Volume per atom and maximum atomic spin moment of crystals of space group Cccm

Listed here are 7 crystals of space group Cccm together with their volume per atom and maximum atomic spin moment. The calculations used PBE+U as implemented in VASP. The column of mean atomic mass is taken from the formulas alone.

```
crystal   mean atomic mass (u)  volume per atom (Å³)  max. spin moment of an atom (μB)
CsVW2O9                     54                  14.1                               0.0
CsNaCoO2                    49                  17.2                               2.6
RbNaMnO2                    39                  17.2                               4.5
CsNaMnO2                    49                  18.2                               4.5
RbTlNiO2                    76                  19.4                               1.8
EuAl2S4                     48                  23.8                               6.7
EuGa2Te4                   115                  33.9                               6.8
```

- The largest volume per atom in the table belongs to EuGa2Te4, at 33.9 Å³, and the smallest to CsVW2O9, at 14.1 Å³.
- On the whole, maximum atomic spin moment follows volume per atom: where the volume per atom is larger, the maximum atomic spin moment tends to be larger.
- Compare RbTlNiO2 with RbNaMnO2. RbTlNiO2 has the larger volume per atom, 19.4 Å³ against 17.2 Å³, and still its maximum atomic spin moment of 1.8 μB is smaller than the 4.5 μB of RbNaMnO2.
- For the 3 entries that contain caesium, the mean volume per atom comes to 16.5 Å³, while the rest come to 23.6 Å³.